Calculated surface energy and maximum atomic spin moment for 6 films with (110) faces are tabulated here. Method: PBE, program: Quantum ESPRESSO.

```
crystal       crystal structure    film  surface energy (J/m²)  max. spin moment of an atom (μB)
MnPtSb(110)        half-Heusler   6.6 Å                  0.997                              3.91
MnNi2Sn(110)            Heusler   4.3 Å                  1.220                              3.69
MnNi(110)                P4/mmm   8.3 Å                  1.704                              3.64
MnSb4(110)                 C2/m  11.8 Å                  0.655                              3.41
FeNi(110)                P4/mmm  10.7 Å                  2.393                              2.98
MoSO(110)          half-Heusler   7.8 Å                 -0.615                              0.50
```

The surface energy is highest for FeNi(110) and lowest for MoSO(110), at 2.393 J/m² and -0.615 J/m². This table shows no consistent relation between the maximum atomic spin moment and the surface energy. Of the entries, 3 contain nickel. Their surface energy averages 1.772 J/m², that of the others 0.346 J/m².